Using VASP with PBEsol, we calculated the Young's modulus, Debye temperature and electronic permittivity of 13 crystals of space group Cm that contain phosphorus. Here are the numbers. Whether all of these crystals can be made is not something these calculations show, and a few exist only on paper.

```
crystal       Young's modulus (GPa)  elastic Debye temperature (K)  electronic relative permittivity
Al6AsP5                       113.9                         499.30                             8.519
CsPTeH2O3                      28.2                         215.20                             3.314
Al2InAsP2                      99.4                         378.37                             9.603
Zn3Al3AsP2S3                  100.9                         408.49                             7.338
Al4As3P                       100.8                         402.05                             9.245
AsP2N5                        214.3                         702.54                             5.664
As2PN5                        191.9                         604.56                             6.379
Al2GaAsP2                     114.9                         437.11                             9.573
KPTeH2O3                       32.7                         267.41                             3.347
Al2GaIn2P5                    104.0                         386.14                             9.830
Al2AsP                        108.2                         442.93                             8.943
Zn3Al3As2PS3                   97.5                         386.84                             7.539
Al2GaAs2P                     108.3                         395.10                            10.127
```

For the Young's modulus, the range runs from 28.2 GPa for CsPTeH2O3 up to 214.3 GPa for AsP2N5. Broadly speaking, the crystals whose Young's modulus is higher are also the ones whose Debye temperature is higher. The trend does not hold for Al2GaIn2P5 and Al4As3P. The Young's modulus is 104.0 GPa for Al2GaIn2P5 and 100.8 GPa for Al4As3P, while the Debye temperature is 386.14 K for Al2GaIn2P5, which is lower than the 402.05 K of Al4As3P. On average, the Young's modulus is 125.0 GPa for the 10 crystals that contain arsenic and 55.0 GPa for all others.